Crystals that contain titanium: calculated volume per atom and effective hole mass

For 10 crystals that contain titanium we collect here the volume per atom and effective hole mass, obtained from calculations with PBE in VASP 6.6.1.

| crystal | structure | volume per atom (Å³) | hole mass (mₑ) |
|---|---|---|---|
| Cs2TiGe3O9 | P6_3/m | 16.309 | 3.6 |
| Sr2HfTiO6 | P4/mmm | 13.263 | 1.4 |
| BaSrTi2O6 | P4mm | 12.894 | 1.3 |
| HfTiO4 | P2_1/c | 11.668 | 2.7 |
| ZrTi3O8 | Cmmm | 11.270 | 2.8 |
| HfTi3O8 | Cmmm | 11.179 | 2.7 |
| TiMnO3 | R3c | 10.950 | 4.5 |
| TiCu2WO6 | R3 | 10.818 | 2.2 |
| TiSi2SnO8 | Pmmn | 9.803 | 1.6 |
| TiSiO4 | Pmn2_1 | 9.352 | 1.8 |

In this table, the effective hole mass and the volume per atom show no clear relation to each other. The effective hole mass is largest for TiMnO3 (4.5 mₑ) and smallest for BaSrTi2O6 (1.3 mₑ).